Here are volume per atom and density for 10 crystals of four elements. The calculations used LDA and were carried out in VASP 6.6.1. The mean atomic mass follows directly from the formula of each crystal.

| crystal | volume per atom (Å³) | mean atomic mass (u) | density (g/cm³) |
|---|---|---|---|
| Ni2PdIrGe4 (Pm) | 14.1 | 88.32 | 10.381 |
| La2TiRuO6 (Fm-3m) | 11.7 | 52.28 | 7.439 |
| Zr2HfWO8 (P-4m2) | 10.3 | 56.06 | 9.015 |
| Ti2Nb2C3N (I4/mmm) | 10.2 | 41.45 | 6.741 |
| RbCd2AsSe (I-4m2) | 31.8 | 92.84 | 4.841 |
| Al8CuAg6Pt (Pmmm) | 15.2 | 70.11 | 7.675 |
| Fe4CoNiPt2 (R3m) | 12.0 | 91.40 | 12.646 |
| LiMgAuSn (F-43m) | 17.5 | 86.73 | 8.230 |
| TiCoNi2Si2 (Pmc2_1) | 11.6 | 46.73 | 6.666 |
| InBSbP (P3m1) | 21.0 | 69.59 | 5.496 |

The volume per atom ranges from 10.2 Å³ for Ti2Nb2C3N to 31.8 Å³ for RbCd2AsSe. Where the volume per atom is larger, the mean atomic mass is usually higher too. InBSbP and Fe4CoNiPt2 are one exception to this. The volume per atom of InBSbP is larger (21.0 Å³ against 12.0 Å³). Its mean atomic mass is lower (69.59 u against 91.40 u). The mean volume per atom is 11.2 Å³ for the 3 crystals that contain titanium. For the remaining crystals it is 17.4 Å³.